Volume per atom and formation energy for a set of crystals of space group C2/c

For 11 crystals of space group C2/c, we calculated the volume per atom and formation energy with PBE, using VASP 6.6.1. The results are collected in the table below. Keep in mind that the mean atomic mass comes from the formula alone, not from the calculations.

| crystal | volume per atom (Å³) | mean atomic mass (u) | formation energy (eV/atom) |
|---|---|---|---|
| Sn3SeS2 | 25.76 | 83.2 | -0.42 |
| LiAuSe2 | 21.74 | 90.5 | -0.43 |
| TaCo2As12 | 18.55 | 79.9 | -0.17 |
| Dy3Ni2As2P2 | 19.43 | 90.7 | -1.08 |
| Cu2PbO2 | 15.78 | 73.3 | -0.71 |
| TbMn8Ge3 | 13.81 | 68.0 | -0.14 |
| NbFe2As12 | 18.53 | 73.6 | -0.17 |
| PtP2 | 17.12 | 85.7 | -0.61 |
| ZrCo2P12 | 15.49 | 38.7 | -0.44 |
| Tb2Co3Si5 | 14.90 | 63.5 | -0.77 |
| Li5ZrP3 | 17.85 | 24.3 | -0.82 |

The mean atomic mass and the volume per atom broadly follow each other in this table: where one is higher, the other is mostly larger. Against the tendency, the volume per atom of TbMn8Ge3 is smaller than that of Li5ZrP3 (13.81 Å³ against 17.85 Å³), even though TbMn8Ge3 has the higher mean atomic mass (68.0 u against 24.3 u). Comparing Dy3Ni2As2P2 with Sn3SeS2 gives another case of this kind. The mean atomic mass is higher for Dy3Ni2As2P2, 90.7 u against 83.2 u for Sn3SeS2, but the volume per atom of Dy3Ni2As2P2, at 19.43 Å³, is smaller than the 25.76 Å³ found for Sn3SeS2. The largest volume per atom belongs to Sn3SeS2, at 25.76 Å³. The smallest belongs to TbMn8Ge3, at 13.81 Å³. Keep in mind that PBE usually gives slightly larger volumes than measured, so the densities come out slightly too low.